The table below holds the shear modulus, bulk modulus and volume per atom for 10 crystals of space group Cm. All values are computed with PET-OMAD-S in UPET 0.3.1.

| crystal | shear modulus (GPa) | bulk modulus (GPa) | volume per atom (Å³) |
|---|---|---|---|
| Al2GaInS6 | 33 | 66.11 | 19.85 |
| Pd5Pt3Si4Ge4 | 56 | 155.84 | 15.31 |
| LiGaSeS | 16 | 38.01 | 21.21 |
| Zn3CdSe4 | 23 | 58.48 | 23.76 |
| AlGa3Bi3P | 21 | 46.21 | 28.36 |
| HfWN2 | 169 | 288.64 | 10.84 |
| Zn4TeSe3 | 26 | 58.05 | 23.72 |
| AlGa5As6 | 36 | 66.30 | 22.76 |
| Y3Sc4N7 | 136 | 177.32 | 12.52 |
| AlGa2As3 | 37 | 64.73 | 22.80 |

Of all the crystals here, HfWN2 has the highest shear modulus (169 GPa) and LiGaSeS the lowest shear modulus (16 GPa). I see a tendency for crystals with a higher shear modulus to have a higher bulk modulus too, with some exceptions. Against this tendency, the bulk modulus of Zn4TeSe3 (58.05 GPa) is lower than that of Zn3CdSe4 (58.48 GPa), although Zn4TeSe3 has a higher shear modulus (26 GPa against 23 GPa). I split the table into the 5 crystals that contain gallium and the others. The mean shear modulus is 29 GPa for the first group and 82 GPa for the second.